### Calculated band gap, lattice parameter b and volume per atom of crystals of space group Cmcm that contain oxygen

Below are 11 crystals of space group Cmcm that contain oxygen. The band gap, lattice parameter b and volume per atom shown for them are LDA results from Quantum ESPRESSO.

```
crystal	band gap (eV)	b (Å)	volume per atom (Å³)
CrHO2	0.5	11.478	8.12
FeHO2	0.0	11.406	7.31
NiHO2	0.0	10.849	7.47
MgSn2O5	2.1	10.279	12.74
Ti3O5	0.0	9.680	10.99
MgTi2O5	2.8	9.622	11.00
VInO4	3.2	8.402	13.06
CdSO4	3.2	8.106	12.59
CaSO4	5.6	8.004	13.03
CrNiO4	0.0	7.861	10.46
MgSO4	5.9	7.809	10.59
```

3 of the crystals contain sulfur. Their average band gap comes to 4.9 eV. The other crystals average 1.1 eV. Now compare the band gap with the volume per atom. Crystals whose band gap is larger mostly have a larger volume per atom too. This is a tendency, not a strict rule. MgSO4 and MgSn2O5 break the pattern. The band gap of MgSO4 is larger: 5.9 eV against 2.1 eV. But its volume per atom is smaller: 10.59 Å³ against 12.74 Å³. One thing to remember: LDA usually gives slightly smaller volumes than measured. The densities then come out slightly high.